## Crystals of three elements and their calculated formation energy, density and volume per atom

The table below lists the formation energy, density and volume per atom of 11 crystals of three elements, as calculated with SevenNet-l3i5 in SevenNet. The mean atomic mass requires no calculation of the kind described above, since it is fixed by the formula.

```
crystal            formation energy (eV/atom)  density (g/cm³)  volume per atom (Å³)  mean atomic mass (u)
VSiGe (F222)                           −0.297            6.065                  13.8                  50.6
Ge3SnO8 (Immm)                         −1.576            6.142                  10.5                  38.7
Zr3TiO8 (C222)                         −3.244            4.420                  14.1                  37.5
In4Sb3P (P-4m2)                        −0.130            5.231                  34.0                 106.9
Zn3Al2S6 (R3)                          −0.927            3.132                  21.3                  40.2
Ga2BiSe4 (P4/nnc)                      −0.542            5.439                  29.0                  94.9
Fe3OsB8 (Amm2)                         −0.230            7.617                   8.1                  37.0
ZrTi3Si4 (Pmc2_1)                      −0.807            4.585                  15.7                  43.4
VNi2Sn (Heusler)                       −0.136            8.630                  13.8                  71.8
CaHF (P4/nmm)                          −2.220            2.423                  13.7                  20.0
MgZn2S3 (P3m1)                         −1.011            3.286                  21.2                  41.9
```

The volume per atom is largest for In4Sb3P, which reaches 34.0 Å³, and smallest for Fe3OsB8, which has 8.1 Å³. A higher mean atomic mass is generally accompanied by a larger volume per atom in this table. Consider, as a counterexample, VNi2Sn and Zn3Al2S6. The mean atomic mass is 71.8 u for VNi2Sn and 40.2 u for Zn3Al2S6, whereas the volume per atom is 13.8 Å³ and 21.3 Å³, so the volume per atom of VNi2Sn is smaller despite its higher mean atomic mass.